### Fermi velocity, density of states near the Fermi level and mean nearest-neighbour distance for a set of crystals of space group P-4m2 that contain arsenic

The following values of Fermi velocity, density of states near the Fermi level and mean nearest-neighbour distance were calculated for 7 crystals of space group P-4m2 that contain arsenic with PBEsol, using VASP 6.6.1. The mean atomic mass is not a calculated result but follows from the formula.

```json
[
  {"crystal": "CuAsTe2", "mean atomic mass (u)": 98, "mean Fermi velocity (×10⁵ m/s)": 4.08, "DOS within 0.2 eV of the Fermi level (states/eV per atom)": 0.27, "mean nearest-neighbour distance (Å)": 2.62},
  {"crystal": "GaSbAs2", "mean atomic mass (u)": 85, "mean Fermi velocity (×10⁵ m/s)": 5.50, "DOS within 0.2 eV of the Fermi level (states/eV per atom)": 0.49, "mean nearest-neighbour distance (Å)": 2.55},
  {"crystal": "AlSbAs2", "mean atomic mass (u)": 75, "mean Fermi velocity (×10⁵ m/s)": 5.48, "DOS within 0.2 eV of the Fermi level (states/eV per atom)": 0.37, "mean nearest-neighbour distance (Å)": 2.55},
  {"crystal": "CuAsSe2", "mean atomic mass (u)": 74, "mean Fermi velocity (×10⁵ m/s)": 3.98, "DOS within 0.2 eV of the Fermi level (states/eV per atom)": 0.36, "mean nearest-neighbour distance (Å)": 2.46},
  {"crystal": "CuAsS2", "mean atomic mass (u)": 51, "mean Fermi velocity (×10⁵ m/s)": 6.06, "DOS within 0.2 eV of the Fermi level (states/eV per atom)": 0.27, "mean nearest-neighbour distance (Å)": 2.34},
  {"crystal": "Cu2AsF", "mean atomic mass (u)": 55, "mean Fermi velocity (×10⁵ m/s)": 6.99, "DOS within 0.2 eV of the Fermi level (states/eV per atom)": 0.24, "mean nearest-neighbour distance (Å)": 2.19},
  {"crystal": "Al2AsN", "mean atomic mass (u)": 36, "mean Fermi velocity (×10⁵ m/s)": 5.27, "DOS within 0.2 eV of the Fermi level (states/eV per atom)": 0.25, "mean nearest-neighbour distance (Å)": 2.08}
]
```

As a rule, though with exceptions, the crystals with a larger mean nearest-neighbour distance also have a higher density of states near the Fermi level. The tendency does not hold for CuAsTe2 and GaSbAs2. The mean nearest-neighbour distance of CuAsTe2 is larger, 2.62 Å against 2.55 Å, but its density of states near the Fermi level, 0.27 states/eV per atom, is lower than that of GaSbAs2, 0.49 states/eV per atom. Moving down the group in the series CuAsS2 0.27 states/eV per atom, CuAsSe2 0.36 states/eV per atom, CuAsTe2 0.27 states/eV per atom, the density of states near the Fermi level changes direction along the way. Crystals that contain copper, 4 in number, average a density of states near the Fermi level of 0.29 states/eV per atom. The rest average 0.37 states/eV per atom. Of the crystals listed, GaSbAs2 has the highest density of states near the Fermi level (0.49 states/eV per atom) and Cu2AsF the lowest density of states near the Fermi level (0.24 states/eV per atom).